**Crystals of space group Fmmm, with computed bulk modulus, volume per atom and transverse speed of sound**

Calculations with PET-OMAD-S in UPET 0.3.1 were carried out for 14 crystals of space group Fmmm, and the resulting bulk modulus, volume per atom and transverse speed of sound are tabulated below. The mean atomic mass is not a result of the calculations but follows directly from the chemical formula.

| crystal | bulk modulus (GPa) | volume per atom (Å³) | mean atomic mass (u) | transverse speed of sound (km/s) |
|---|---|---|---|---|
| Y2Sc4AlGaN8 | 192.28 | 11.4 | 35.40 | 4.89 |
| W2MoSi6 | 211.08 | 13.3 | 70.24 | 4.35 |
| LaCu2Si2 | 105.60 | 16.5 | 64.43 | 3.13 |
| HfMoSi | 173.82 | 15.9 | 100.84 | 3.01 |
| HfTaSi | 161.20 | 16.9 | 129.17 | 2.74 |
| BaAl4 | 49.15 | 22.9 | 49.05 | 2.72 |
| VW2 | 254.53 | 14.9 | 139.54 | 2.49 |
| Ti2Zn3Rh3 | 173.92 | 13.8 | 75.08 | 2.47 |
| Nb2W3 | 223.90 | 16.4 | 147.47 | 2.28 |
| TaW2 | 252.76 | 16.3 | 182.88 | 2.20 |
| Ta2WMo2 | 228.71 | 16.3 | 147.53 | 2.19 |
| Pt6Si2Ge | 208.23 | 15.6 | 144.36 | 1.79 |
| SrGa4 | 51.80 | 20.5 | 73.30 | 1.61 |
| Cs3KPd2Cl8 | 11.70 | 34.2 | 66.73 | 1.48 |

Crystals with a higher bulk modulus are generally found to have a higher mean atomic mass as well, although the trend is not followed in every case. If Y2Sc4AlGaN8 is compared with SrGa4, the tendency is seen to be reversed. The bulk modulus of Y2Sc4AlGaN8 (192.28 GPa) is higher than that of SrGa4 (51.80 GPa), whereas its mean atomic mass (35.40 u) is lower than that of SrGa4 (73.30 u). The table may be divided into the 5 crystals that contain tungsten and the others. The mean bulk modulus is 234.20 GPa in the first group and 125.30 GPa in the second.